This step of the workflow collects the band gap and electron affinity of 8 films with (110) faces, each calculated with r2SCAN using VASP.

```
crystal       crystal structure    film  band gap (eV)  electron affinity (eV)
HgSe(110)           zinc blende  13.0 Å           0.52                    4.98
SiN2(110)                  Pa-3   7.9 Å           0.83                    4.87
BeSnAs2(110)              I-42d   7.9 Å           0.71                    4.49
HfNiGe(110)        half-Heusler  12.3 Å           0.15                    4.01
AlInP2(110)               I-42d   8.0 Å           1.84                    3.95
SrC2(110)                I4/mmm   5.8 Å           2.34                    2.51
Rb2ICl(110)              P4/mmm   5.8 Å           4.46                    1.13
KCl(110)              rock salt  13.3 Å           5.15                    0.92
```

The band gap ranges from 0.15 eV for HfNiGe(110) to 5.15 eV for KCl(110). Across most of the table, the crystals with a larger band gap are the ones with a smaller electron affinity. HfNiGe(110) and SiN2(110) are one counterexample. The band gap of SiN2(110) (0.83 eV) is larger than that of HfNiGe(110) (0.15 eV), but the electron affinity of SiN2(110) (4.87 eV) is larger than that of HfNiGe(110) (4.01 eV).